### Calculated volume per atom, density and elastic constant C12 for crystals that contain hafnium

We calculated volume per atom, density and elastic constant C12 for 11 crystals that contain hafnium. The method was MACE-MPA-0, and the program was MACE 0.3.16.

```
crystal	structure	volume per atom (Å³)	density (g/cm³)	C12 (GPa)
ZrHf2CN2	I4mm	12.04	11.2	191
HfVO4	R-3m	10.09	8.1	189
ZrHfTiN3	P3m1	11.21	8.9	162
Hf2GeO6	P-3m1	10.37	9.4	158
Hf4VC5	I4/mmm	11.97	11.4	154
HfAlCo2	P4/mmm	13.60	9.9	138
HfAlCoRh	P4mm	14.59	10.5	136
Hf3Pt	Pm-3n	19.68	15.4	99
SrHf2PbO6	P4/mmm	14.28	8.7	93
LiHf2BiO6	R3	13.41	8.3	76
CaHf2Pb2	P4/nmm	28.45	9.5	59
```

ZrHf2CN2 has the highest elastic constant C12 in the table, at 191 GPa. CaHf2Pb2 has the lowest, at 59 GPa. On the whole, the elastic constant C12 drops as the volume per atom rises. One exception involves ZrHf2CN2 and Hf2GeO6. Of the two, ZrHf2CN2 has the larger volume per atom, 12.04 Å³ to 10.37 Å³. Its elastic constant C12, at 191 GPa, is higher than the 158 GPa of Hf2GeO6. A similar volume per atom does not mean a similar elastic constant C12. HfAlCo2 and LiHf2BiO6 have 13.60 Å³ and 13.41 Å³, but 138 GPa and 76 GPa.